A comparison of substitution energy and distance to the site's neighbours across tin-doped crystals

This table collects calculated substitution energy and distance to the site's neighbours for 9 tin-doped crystals. The calculations were carried out in UPET 0.3.1 with PET-OMat-S+D3(BJ).

```
crystal     crystal structure                                                                defect  substitution energy (eV)  mean distance to neighbours (Å)
Sb2Te3                   R-3m    Sn-doped, −1% biaxial strain in the (0001) plane, cell of 35 atoms                      -0.5                            3.089
Sb4Te3S3                    –                                     Sn-doped, sheet, cell of 20 atoms                      -0.4                            2.957
BiSb3Te3S3                  –                                     Sn-doped, sheet, cell of 20 atoms                      -0.2                            2.944
WTeSe                  P6_3mc  Sn-doped, −1.5% biaxial strain in the (0001) plane, cell of 24 atoms                       3.1                            2.802
Ga2In2Se3S               P3m1                                            Sn-doped, cell of 32 atoms                       0.8                            2.654
Al3Sb2As                 P3m1                                            Sn-doped, cell of 36 atoms                       0.9                            2.613
Ga2SeS                  P-6m2                                            Sn-doped, cell of 32 atoms                       0.9                            2.610
AlGa3O6                    R3                                            Sn-doped, cell of 40 atoms                       4.9                            2.074
GeC7                    P-43m                                            Sn-doped, cell of 64 atoms                       5.0                            1.935
```

In most cases a larger distance to the site's neighbours goes with a lower substitution energy. One exception concerns Sn-doped WTeSe and Sn-doped Al3Sb2As. The distance to the site's neighbours is larger for Sn-doped WTeSe (2.802 Å) than for Sn-doped Al3Sb2As (2.613 Å), while the substitution energy of Sn-doped WTeSe, at 3.1 eV, is higher than that of Sn-doped Al3Sb2As, at 0.9 eV.

The defect energies are for neutral defects, with atoms exchanged with the pure elements.